Calculated surface energy and mean nearest-neighbour distance of films with (010) faces

In this exercise we examine 12 films with (010) faces. The table reports their surface energy and mean nearest-neighbour distance, each calculated with MACE-MPA-0 as implemented in MACE 0.3.16.

| crystal | crystal structure | film | surface energy (J/m²) | mean nearest-neighbour distance (Å) |
|---|---|---|---|---|
| Sb4Te3Se3(010) | C2/m | 8.3 Å | 0.178 | 2.71 |
| CaHfSi2(010) | Amm2 | 8.0 Å | 1.356 | 2.64 |
| TiSi(010) | Cmmm | 10.3 Å | 1.226 | 2.61 |
| W3MoSi8(010) | Cmmm | 7.9 Å | 2.302 | 2.56 |
| Al6NiPt2Ru3(010) | Cmmm | 6.4 Å | 1.647 | 2.56 |
| WSiGe(010) | Cm | 4.6 Å | 1.470 | 2.55 |
| PdPtSi2(010) | Pmc2_1 | 12.0 Å | 1.748 | 2.41 |
| TiIrSi2(010) | Pmc2_1 | 9.3 Å | 1.585 | 2.40 |
| NiPdGe2(010) | Pmn2_1 | 5.6 Å | 1.145 | 2.39 |
| ZrO2(010) | Pnma | 4.0 Å | 0.568 | 1.99 |
| MgZn2CdO4(010) | Cm | 5.0 Å | 0.908 | 1.96 |
| AlGaCu2O4(010) | C2/m | 5.9 Å | 0.969 | 1.85 |

Of the crystals in the table, Sb4Te3Se3(010) has the largest mean nearest-neighbour distance, at 2.71 Å, and AlGaCu2O4(010) the smallest, at 1.85 Å. For these crystals, knowing the surface energy tells us little about the mean nearest-neighbour distance.